### Distance to the site's neighbours and change in volume per atom in point defects in crystals that contain thallium

The table below lists the distance to the site's neighbours and change in volume per atom of 8 point defects in crystals that contain thallium, all calculated with PBE in VASP 6.6.1.

| crystal | crystal structure | defect | mean distance to neighbours (Å) | change in volume (%) |
|---|---|---|---|---|
| TlBi2 | P6/mmm | Ge-doped, cell of 36 atoms | 3.70 | -0.13 |
| LaTl3 | Cu3Au type | Hg-doped, cell of 32 atoms | 3.44 | -0.26 |
| TlCl | rock salt | I-doped, cell of 32 atoms | 3.43 | 2.08 |
| Tl6BiSb5 | P-4m2 | Pb-doped, cell of 24 atoms | 3.00 | 1.02 |
| MgTlH3 | cubic perovskite | Cd-doped, cell of 40 atoms | 2.81 | -1.61 |
| ScTlS2 | P6_3/mmc | 12.5% Sn | 2.69 | 1.41 |
| TlMo3Te3 | P6_3/m | 8.33% Se | 2.67 | -0.59 |
| AlTlAsP | Pmm2 | Si-doped, cell of 32 atoms | 2.53 | 0.44 |

The distance to the site's neighbours does not appear to follow the change in volume per atom in any clear way for this set of crystals. The largest distance to the site's neighbours belongs to Ge-doped TlBi2 (3.70 Å), while Si-doped AlTlAsP has the smallest (2.53 Å).